This table holds calculated elastic constant C13, elastic constant C11 and volume per atom for 9 crystals that contain calcium. The method was r2SCAN, and the program was the unnamed code.

| crystal | structure | C13 (GPa) | C11 (GPa) | volume per atom (Å³) |
|---|---|---|---|---|
| Rb5Ca2As3 | I4/mmm | 11 | 41.15 | 36.19 |
| CaSnO2 | P4mm | 17 | 86.63 | 17.83 |
| CaAl2Te4 | P-42m | 18 | 38.39 | 36.92 |
| Ca4BiAsO | I4mm | 25 | 110.81 | 24.84 |
| CaClF | P4/nmm | 44 | 110.81 | 17.13 |
| CaWO4 | I4_1/amd | 47 | 156.67 | 15.03 |
| CaCu2S2 | I4/mmm | 51 | 160.45 | 16.68 |
| Ca3MgC4N8 | R-3m | 57 | 114.58 | 13.50 |
| SrCaSn2O6 | P4/mmm | 88 | 328.77 | 13.17 |

The volume per atom spans from 13.17 Å³ for SrCaSn2O6 to 36.92 Å³ for CaAl2Te4. In most cases, where the volume per atom is larger, the elastic constant C11 is lower. Not all pairs follow the trend. CaCu2S2 has a larger volume per atom than Ca3MgC4N8 (16.68 Å³ vs. 13.50 Å³). Its elastic constant C11 is higher, though: 160.45 GPa vs. 114.58 GPa.